Films with (0001) faces that contain lutetium: surface energy, band gap and mean nearest-neighbour distance

Ran 6 films with (0001) faces that contain lutetium in VASP with PBEsol. The table lists the resulting surface energy, band gap and mean nearest-neighbour distance.

```
crystal       crystal structure    film  surface energy (J/m²)  band gap (eV)  mean nearest-neighbour distance (Å)
Lu(0001)                    hcp   8.0 Å                  1.266           0.00                                3.301
LuAl3(0001)            P6_3/mmc   6.9 Å                  1.337           0.00                                2.799
Lu2S3(0001)                R-3c  12.0 Å                  0.289           2.14                                2.597
LuInO3(0001)                R-3   9.8 Å                  1.661           2.15                                2.108
Lu2O3(0001)               P-3m1  11.4 Å                  0.872           3.54                                2.221
LuOF(0001)                 R-3m  12.4 Å                  1.151           4.44                                2.253
```

Trend: larger mean nearest-neighbour distance, smaller band gap. It holds for most rows, not all. LuOF(0001) is an exception with respect to LuInO3(0001). Its mean nearest-neighbour distance is larger (2.253 Å against 2.108 Å), but its band gap is larger (4.44 eV against 2.15 eV). The mean nearest-neighbour distance of Lu(0001) is the largest here, 3.301 Å. That of LuInO3(0001) is the smallest, 2.108 Å.